### Calculated density and mean nearest-neighbour distance of crystals of three elements

Table 1 lists the density and mean nearest-neighbour distance of 13 crystals of three elements, calculated at the SevenNet-l3i5 level with SevenNet. Unlike the other columns, the mean atomic mass is obtained from the formula rather than from the calculations.

```
crystal,mean atomic mass (u),density (g/cm³),mean nearest-neighbour distance (Å)
In2CoSn (P3m1),101.8,7.77,2.78
CuPtTe2 (P4/mmm),128.5,9.96,2.76
SiGe3Pb2 (P3m1),110.1,6.40,2.61
BaTiS3 (P4mm),56.3,4.11,2.59
SiGe2Sn (Pmm2),73.0,4.77,2.50
Ho3YN4 (Pm-3m),80.0,9.09,2.44
NaBiO2 (P6_3/mmc),66.0,5.65,2.21
ZrNb2O6 (Immm),41.4,6.27,2.19
TiVC2 (P4/mmm),30.7,5.34,2.12
Fe3PdN (Pm-3m),57.6,8.30,2.09
CrSnF6 (R-3),35.6,3.85,1.99
SiSnC2 (R3m),42.7,5.37,1.97
MgGeO3 (C2/m),29.0,4.55,1.88
```

There is a clear tendency for the mean nearest-neighbour distance to be larger in crystals whose mean atomic mass is higher. One departure from this trend involves SiSnC2 and TiVC2: although the mean atomic mass of SiSnC2 is higher (42.7 u versus 30.7 u), its mean nearest-neighbour distance, 1.97 Å, is smaller than that of TiVC2, 2.12 Å.